# Results for crystals that contain gallium: mean nearest-neighbour distance, Debye temperature and estimated Vickers hardness

In UPET 0.3.1, we ran PET-MAD-S 1.6 calculations on 14 crystals that contain gallium. The table holds the resulting mean nearest-neighbour distance, Debye temperature and estimated Vickers hardness.

| crystal | structure | mean nearest-neighbour distance (Å) | elastic Debye temperature (K) | estimated Vickers hardness (GPa) |
|---|---|---|---|---|
| GaAlN2 | Pmn2_1 | 1.9007 | 745 | 17.9 |
| AlGa3In2N6 | P31m | 1.9502 | 550 | 13.6 |
| Al3GaIn2N6 | P3m1 | 1.9363 | 596 | 13.6 |
| Al3GaPN3 | Cm | 1.9608 | 699 | 13.4 |
| Al3Ga2InP2N4 | Cm | 2.0229 | 550 | 10.7 |
| Al3GaP4 | P-43m | 2.3685 | 501 | 7.2 |
| AlGa5As3P2N | Pm | 2.2581 | 382 | 7.0 |
| Ga7As3P4 | R3 | 2.3817 | 370 | 6.8 |
| AlGa4InAs6 | C222 | 2.4727 | 312 | 5.6 |
| Ga4In4As3P5 | P1 | 2.4437 | 315 | 5.5 |
| AlGaIn6P8 | P1 | 2.4611 | 319 | 5.2 |
| GaIn2AsP2 | P3m1 | 2.4742 | 295 | 5.0 |
| GaIn3SbP3 | Pm | 2.5076 | 272 | 4.4 |
| Ga2In4Sb3P3 | C2 | 2.5203 | 258 | 4.4 |

On the whole, the mean nearest-neighbour distance falls as the estimated Vickers hardness rises: where the estimated Vickers hardness is higher, the mean nearest-neighbour distance is mostly smaller. Not every pair fits. Take Al3GaP4 (estimated Vickers hardness 7.2 GPa, mean nearest-neighbour distance 2.3685 Å) and AlGa5As3P2N (estimated Vickers hardness 7.0 GPa, mean nearest-neighbour distance 2.2581 Å): Al3GaP4 has the higher estimated Vickers hardness, yet its mean nearest-neighbour distance is larger. With 2.5203 Å, the mean nearest-neighbour distance of Ga2In4Sb3P3 is the largest in this table. The mean nearest-neighbour distance of GaAlN2, 1.9007 Å, is the smallest. The calculations say nothing about whether each of these crystals can be made. Some of them have so far existed only on paper.